The following entries cover 8 crystals of space group P6/mmm. Their volume per atom and elastic constant C44 are calculated values, obtained with PBE in SIESTA 5.4.2. The column of mean atomic mass is fixed by the formula of each crystal and is not a computed result.

```
crystal   mean atomic mass (u)  volume per atom (Å³)  C44 (GPa)
BaLi5                    28.67                 28.24       5.04
Ti                       47.87                 17.21      55.02
Li2La                    50.93                 26.85      12.45
WO3                      57.96                 15.30      57.51
CaCu5                    59.63                 15.30      46.07
LaZn3Si2                 65.20                 18.44      33.21
LaAl3Ag2                 72.60                 20.28      52.61
CaPd5                    95.36                 18.40      48.35
```

At one end of the range stands WO3, with an elastic constant C44 of 57.51 GPa. At the other stands BaLi5, with 5.04 GPa. As a rule, though not without exceptions, the crystals whose elastic constant C44 is higher have the smaller volume per atom. The tendency does not hold for LaAl3Ag2 and CaCu5. With an elastic constant C44 of 52.61 GPa, LaAl3Ag2 exceeds CaCu5 (46.07 GPa), while its volume per atom of 20.28 Å³ is larger than the 15.30 Å³ of CaCu5.